# Distance to the site's neighbours and maximum gap near the Fermi level for a set of point defects in crystals that contain cadmium

In this example we computed the distance to the site's neighbours and maximum gap near the Fermi level of 9 point defects in crystals that contain cadmium. Every calculation used PBE and was run in VASP 6.6.1.

```
crystal     crystal structure                      defect  mean distance to neighbours (Å)  max. gap near the Fermi level (eV)
ZnCd2TeSeS               Pmm2  Cl-doped, cell of 24 atoms                             2.90                                 0.4
CdS                  wurtzite                      25% Br                             2.96                                 0.4
In2CdS4                spinel   P-doped, cell of 28 atoms                             2.62                                 0.5
Cd3SeS2                  P3m1  Al-doped, cell of 36 atoms                             2.44                                 0.9
Al2CdTe4                  I-4  Sn-doped, cell of 35 atoms                             2.95                                 0.9
Zn2CdSeS2                Imm2  Br-doped, cell of 30 atoms                             2.79                                 1.1
MgZn2CdS4                 R3m  In-doped, cell of 32 atoms                             2.60                                 1.3
AlGaCdS4                   P2  Hg-doped, cell of 28 atoms                             2.59                                 2.1
ZnAl4CdO8               F-43m  Ga-doped, cell of 56 atoms                             1.89                                 3.1
```

We split the table into two groups. The 3 crystals that contain aluminium had a mean maximum gap near the Fermi level of 2.0 eV, and the rest had a mean of 0.8 eV. Next we compared the maximum gap near the Fermi level with the distance to the site's neighbours. Crystals with a larger maximum gap near the Fermi level mostly had a smaller distance to the site's neighbours, though not in every case. The trend breaks for In-doped MgZn2CdS4 and Al-doped Cd3SeS2. Although the maximum gap near the Fermi level of In-doped MgZn2CdS4 is larger (1.3 eV, compared with 0.9 eV for Al-doped Cd3SeS2), the distance to the site's neighbours of In-doped MgZn2CdS4 is larger (2.60 Å, compared with 2.44 Å).